Listed below are 10 films with (100) faces that contain silicon with their surface energy and mean nearest-neighbour distance, as obtained from SevenNet-l3i5 calculations in SevenNet 0.13.0.

| crystal | crystal structure | film | surface energy (J/m²) | mean nearest-neighbour distance (Å) |
|---|---|---|---|---|
| SiGeO4(100) | Pmn2_1 | 4.1 Å | 1.86 | 1.6980 |
| LaNbSi2O8(100) | I-4m2 | 3.5 Å | 0.66 | 1.7385 |
| Si3GeC2(100) | Imm2 | 9.4 Å | 1.04 | 1.9613 |
| NiSi(100) | Pnma | 10.2 Å | 1.91 | 2.2950 |
| ZrCo2Si2(100) | I4/mmm | 3.7 Å | 2.20 | 2.3191 |
| HfNi2Si2(100) | I4/mmm | 3.7 Å | 1.63 | 2.3542 |
| Ti2Ni2SiGe(100) | Pmn2_1 | 7.3 Å | 1.90 | 2.4005 |
| Pd2SiGe(100) | Pmn2_1 | 7.0 Å | 0.94 | 2.4461 |
| LaSiGe(100) | I-4m2 | 8.6 Å | 0.67 | 2.6461 |
| TaMoSi2Ge2(100) | C2/m | 16.3 Å | 0.89 | 2.6664 |

The surface energy ranges from 0.66 J/m² for LaNbSi2O8(100) to 2.20 J/m² for ZrCo2Si2(100). Within this set of crystals, the surface energy cannot be inferred from the mean nearest-neighbour distance, since no clear connection between the two is present.